Calculated with MACE-MPA-0 in MACE: lattice parameter b, density and lattice parameter a of 12 crystals of space group Pmn2_1 that contain platinum. No calculation went into the mean atomic mass. It is taken from the formula.

| crystal | mean atomic mass (u) | b (Å) | density (g/cm³) | a (Å) |
|---|---|---|---|---|
| TiPtSi2 | 74.8 | 5.61 | 8.662 | 3.991 |
| Al2NiPt | 76.9 | 5.26 | 9.085 | 4.109 |
| ZrPtSi2 | 85.6 | 5.77 | 9.044 | 4.037 |
| TiPtSiGe | 85.9 | 5.70 | 8.796 | 3.557 |
| NiPtSiGe | 88.6 | 5.44 | 10.062 | 3.569 |
| AlNiPtAs | 88.9 | 5.61 | 9.734 | 3.564 |
| PdPtSiGe | 100.6 | 5.72 | 10.577 | 3.563 |
| HfPtSi2 | 107.4 | 5.66 | 11.507 | 4.137 |
| PdPtGe2 | 111.7 | 5.73 | 11.151 | 3.717 |
| AlPtIrAs | 122.3 | 5.66 | 12.663 | 3.638 |
| HfPtGe2 | 129.7 | 5.87 | 11.808 | 3.789 |
| InPt2As | 145.0 | 6.40 | 13.038 | 3.779 |

Across these crystals, mean atomic mass does not follow lattice parameter a in any clear way. Only one element changes in the series TiPtSi2 3.991 Å, ZrPtSi2 4.037 Å, HfPtSi2 4.137 Å. The lattice parameter a rises at every step down the group.